### Calculated density of states near the Fermi level, substitution energy and change in volume per atom of bismuth-doped crystals

Listed are 11 bismuth-doped crystals with their density of states near the Fermi level, substitution energy and change in volume per atom, all computed at the r2SCAN level in the unnamed code.

```
crystal,crystal structure,defect,DOS within 0.4 eV of the Fermi level (states/eV per atom),substitution energy (eV),change in volume (%)
MgCu3Se2S2,P3m1,"Bi-doped, cell of 32 atoms",0.579,2.62,2.172
MoN,WC type,"Bi-doped, cell of 36 atoms",0.527,4.96,3.852
CoSn2,I4/mcm,"Bi-doped, cell of 24 atoms",0.513,0.76,1.233
W2B,I4/mcm,"Bi-doped, cell of 24 atoms",0.477,5.54,2.526
HfTi3N4,Cmmm,"Bi-doped, cell of 32 atoms",0.420,8.83,4.457
TiMo3N4,P-6m2,"Bi-doped, cell of 32 atoms",0.402,5.87,4.018
GaIn3GeTe5,Imm2,"Bi-doped, cell of 30 atoms",0.369,0.71,0.065
Al,fcc,"Bi-doped, cell of 36 atoms",0.368,2.03,3.323
TiNb2N3,Cmcm,"Bi-doped, cell of 24 atoms",0.330,8.05,4.981
TaC,rock salt,"Bi-doped, cell of 54 atoms",0.260,7.52,1.639
NbN,NiAs type,"Bi-doped, cell of 36 atoms",0.216,6.83,2.551
```

Change in volume per atom and substitution energy tend to rise together: a larger change in volume per atom mostly means a higher substitution energy. Bi-doped MoN and Bi-doped TaC run against the tendency. Bi-doped MoN has the larger change in volume per atom, 3.852 % against 1.639 %, yet the lower substitution energy, 4.96 eV against 7.52 eV.

Bi-doped Al is also an exception: its change in volume per atom is larger than that of Bi-doped W2B (3.323 % against 2.526 %), yet its substitution energy, 2.03 eV, is lower than the 5.54 eV of Bi-doped W2B. Averaged over the 3 crystals that contain titanium, the change in volume per atom is 4.485 %. Over the others it is 2.170 %. The largest change in volume per atom belongs to Bi-doped TiNb2N3 (4.981 %), the smallest change in volume per atom to Bi-doped GaIn3GeTe5 (0.065 %). Only neutral defects are considered, and atoms are exchanged with the pure elements in computing their energies.